This table holds calculated mean nearest-neighbour distance and surface energy for 10 films with (001) faces. The calculations used PET-MAD-S 1.6 and were run in UPET.

```
crystal       crystal structure    film  mean nearest-neighbour distance (Å)  surface energy (J/m²)
PbSe(001)             rock salt  15.4 Å                                 2.95                    0.3
AuSn4(001)                 Ccce  13.1 Å                                 2.79                    0.4
InAs(001)             rock salt  16.9 Å                                 2.79                    0.4
AgCl(001)             rock salt  16.3 Å                                 2.73                    0.2
CuAgSn(001)              I4/mmm  19.2 Å                                 2.71                    0.6
PtSb2(001)                 Pa-3   6.5 Å                                 2.63                    0.9
TaGe2(001)                 Fddd   6.7 Å                                 2.62                    1.7
CoPdSi2(001)               P2_1  13.8 Å                                 2.33                    1.3
HfN(001)              rock salt  18.2 Å                                 2.23                    1.4
GeO2(001)              P4_12_12   7.2 Å                                 1.70                    1.7
```

Where the mean nearest-neighbour distance is larger, the surface energy is mostly lower. AuSn4(001) does not follow this: its mean nearest-neighbour distance is larger than that of AgCl(001) (2.79 Å against 2.73 Å), yet its surface energy is higher (0.4 J/m² against 0.2 J/m²). For PtSb2(001) the surface energy is 0.9 J/m² and for TaGe2(001) it is 1.7 J/m², a clear difference, even though their mean nearest-neighbour distance values, 2.63 Å and 2.62 Å, are nearly the same.